With MACE-MPA-0 in MACE, the formation energy, density and volume per atom were calculated for 13 crystals of space group Pmm2. The results are listed in the table. The mean atomic mass is not a result of the calculations. It follows from the formula.

| crystal | formation energy (eV/atom) | density (g/cm³) | volume per atom (Å³) | mean atomic mass (u) |
|---|---|---|---|---|
| ZrNb3O8 | -2.674 | 3.70 | 18.6 | 41 |
| KInSeO | -1.143 | 3.93 | 26.3 | 62 |
| MgZn3Te4 | -0.589 | 4.89 | 31.0 | 91 |
| Zr4Ti3SnO16 | -3.108 | 4.97 | 12.3 | 37 |
| ZrNb3Si4 | -0.394 | 6.14 | 16.3 | 60 |
| ScInN2 | -0.821 | 6.38 | 12.2 | 47 |
| Nb3Ge4Sn | 0.169 | 6.93 | 20.6 | 86 |
| In3Sb | 0.034 | 6.97 | 27.8 | 117 |
| LaGdGe2Sn2 | -0.501 | 7.05 | 26.6 | 113 |
| CoNiAsP | -0.337 | 7.05 | 13.2 | 56 |
| HgPbSeS | -0.273 | 7.70 | 28.0 | 130 |
| Hf3GeO8 | -3.118 | 9.14 | 11.1 | 61 |
| Hf3Ta | 0.105 | 13.99 | 21.3 | 179 |

Crystals with a higher mean atomic mass mostly have a higher formation energy as well. This is a tendency, not a strict rule. Against this tendency, the formation energy of KInSeO (-1.143 eV/atom) is lower than that of CoNiAsP (-0.337 eV/atom), although KInSeO has a higher mean atomic mass (62 u against 56 u). Of all entries, the formation energy of Nb3Ge4Sn is highest (0.169 eV/atom). That of Hf3GeO8 is lowest (-3.118 eV/atom).